# Crystals of space group R3: calculated formation energy and volume per atom

For 9 crystals of space group R3, the table reports formation energy and volume per atom as obtained from calculations with WC. These calculations were carried out in SIESTA 5.4.2.

| crystal | formation energy (eV/atom) | volume per atom (Å³) |
|---|---|---|
| Na7Pt4Sb | 0.0621 | 24.6 |
| InAg4Bi | 0.0258 | 20.2 |
| InAu4Bi | −0.0444 | 20.3 |
| Pt4Pb7Sb | −0.0871 | 25.7 |
| MgZn4CdO6 | −1.7412 | 12.4 |
| Ti2FeRuO6 | −2.3194 | 10.2 |
| LiNb2HO6 | −2.3262 | 9.7 |
| ScAl2BiO6 | −2.7489 | 10.4 |
| Sc2AlBiO6 | −2.9493 | 11.9 |

- The volume per atom ranges from 9.7 Å³ for LiNb2HO6 to 25.7 Å³ for Pt4Pb7Sb.
- Crystals with a larger volume per atom tend to have a higher formation energy.
- The trend does not hold for Pt4Pb7Sb relative to InAg4Bi. The volume per atom is larger for Pt4Pb7Sb (25.7 Å³) than for InAg4Bi (20.2 Å³). The formation energy of Pt4Pb7Sb (−0.0871 eV/atom) is nonetheless lower than that of InAg4Bi (0.0258 eV/atom).
- The mean volume per atom is 10.9 Å³ over the 5 crystals that contain oxygen. Over all other crystals it is 22.7 Å³.